The values in the table were not taken from experiment but calculated with PBEsol in VASP: they gave the electron affinity and minimum direct gap of 15 films with (11-20) faces.

```
crystal,crystal structure,film,electron affinity (eV),minimum direct gap (eV)
Sc2O3(11-20),R3m,6.8 Å,2.076,3.200
SiGe(11-20),R-3m,"3.9 Å, H-capped",2.929,2.048
Ge3Sn(11-20),R3m,"4.2 Å, H-capped",3.301,1.944
AlAuTe2(11-20),R3m,4.5 Å,3.536,1.978
In3As2P(11-20),P3m1,4.3 Å,3.627,1.660
Ga4InAs5(11-20),R3m,4.1 Å,3.714,1.686
MgZn2P2(11-20),–,"8 Å, Zn at the surface",3.736,0.900
Hf2AgN3(11-20),R-3m,4.9 Å,3.845,0.355
ZnCdHgTe3(11-20),P3m1,9.0 Å,3.969,1.161
Zn3Hg2SeS4(11-20),R3m,5.9 Å,4.139,1.822
B3SbAs2(11-20),P3m1,3.5 Å,4.198,1.373
ZnHgTeSe(11-20),P3m1,8.6 Å,4.329,1.102
AlInP2(11-20),R3m,10.0 Å,4.451,1.415
GaInP2(11-20),R3m,6.0 Å,4.859,0.670
Ga2InP3(11-20),P3m1,5.9 Å,4.915,0.696
```

Reading down the column, we found the largest minimum direct gap for Sc2O3(11-20) (3.200 eV) and the smallest minimum direct gap for Hf2AgN3(11-20) (0.355 eV). The table showed a tendency for the minimum direct gap to be smaller in crystals whose electron affinity was larger. For AlInP2(11-20) compared with Hf2AgN3(11-20), the tendency was reversed. The electron affinity was 4.451 eV against 3.845 eV, while the minimum direct gap was 1.415 eV against 0.355 eV, so AlInP2(11-20) had the larger electron affinity and still the larger minimum direct gap.